Listed below are 11 crystals that contain titanium together with their maximum instantaneous d-shell moment, maximum lasting d-shell moment and quasiparticle mass enhancement, as calculated in w2dynamics 1.1.5 on the bands of Quantum ESPRESSO 7.5 at the PBEsol+DMFT level. The geometries used here come from an earlier relaxation with r2SCAN. DMFT describes the paramagnet at 600 K.

| crystal | structure | max. instantaneous moment of a d shell (μB) | max. lasting moment of a d shell (μB) | mass enhancement |
|---|---|---|---|---|
| Ti4Al3CoCu8 | P4/mmm | 1.70 | 0.924 | 1.632 |
| TiV3Co8 | P-4m2 | 2.08 | 0.728 | 1.616 |
| TiAlAg2 | P4/mmm | 1.77 | 0.629 | 1.555 |
| Ti3NO2 | P-3m1 | 1.61 | 0.418 | 1.430 |
| Ti2Ta2VN5 | P-6m2 | 1.69 | 0.203 | 1.251 |
| TiSe | WC type | 1.62 | 0.070 | 1.230 |
| TiSi2 | I4/mmm | 1.64 | 0.164 | 1.120 |
| TiAlMo2C2 | P6_3/mmc | 1.74 | 0.112 | 1.117 |
| TiWSi4 | F222 | 1.64 | 0.080 | 1.059 |
| TiPbS3 | cubic perovskite | 1.46 | 0.032 | 1.050 |
| TiTa2SiC4 | P3m1 | 1.48 | 0.091 | 1.040 |

Of the crystals listed, Ti4Al3CoCu8 has the largest maximum lasting d-shell moment (0.924 μB) and TiPbS3 the smallest (0.032 μB). The quasiparticle mass enhancement and the maximum lasting d-shell moment tend to rise together: a larger quasiparticle mass enhancement mostly goes with a larger maximum lasting d-shell moment. The trend does not hold for TiSe and TiAlMo2C2. Although the quasiparticle mass enhancement of TiSe is larger (1.230 against 1.117), its maximum lasting d-shell moment of 0.070 μB is smaller than the 0.112 μB of TiAlMo2C2. Averaged over the 3 crystals that contain aluminium, the maximum lasting d-shell moment is 0.555 μB. For the remaining crystals it is 0.223 μB.